# Fermi velocity and density of states near the Fermi level of crystals of space group P4/mmm

Table of Fermi velocity and density of states near the Fermi level, calculated with PBEsol in FLEUR, covering 10 crystals of space group P4/mmm. All crystal structures had first been relaxed with r2SCAN. Mean atomic masses were taken from the formulae and are not outputs of the runs.

| crystal | mean Fermi velocity (×10⁵ m/s) | DOS within 0.2 eV of the Fermi level (states/eV per atom) | mean atomic mass (u) |
|---|---|---|---|
| HgSnSe2 | 8.055 | 0.3 | 119.31 |
| AlGaNi2 | 6.894 | 0.4 | 53.52 |
| ZnGeTe2 | 5.926 | 0.3 | 98.30 |
| Al2PtRh | 5.806 | 0.4 | 87.99 |
| Al2RhIr | 4.450 | 0.3 | 87.27 |
| NiSi | 4.444 | 0.4 | 43.39 |
| TaNbRu2 | 4.025 | 0.9 | 119.00 |
| Al2CoRu | 3.867 | 0.6 | 53.49 |
| TiAlRu2 | 3.859 | 0.6 | 69.25 |
| Nb2CuRu | 3.037 | 0.8 | 87.61 |

- Of all entries, HgSnSe2 shows the highest Fermi velocity (8.055 ×10⁵ m/s) and Nb2CuRu the lowest (3.037 ×10⁵ m/s).
- Where the Fermi velocity is higher, the density of states near the Fermi level tends to be lower.
- The trend fails for AlGaNi2 and Al2RhIr. Although the Fermi velocity of AlGaNi2 is higher (6.894 ×10⁵ m/s, against 4.450 ×10⁵ m/s), its density of states near the Fermi level is higher, at 0.4 states/eV per atom against 0.3 states/eV per atom.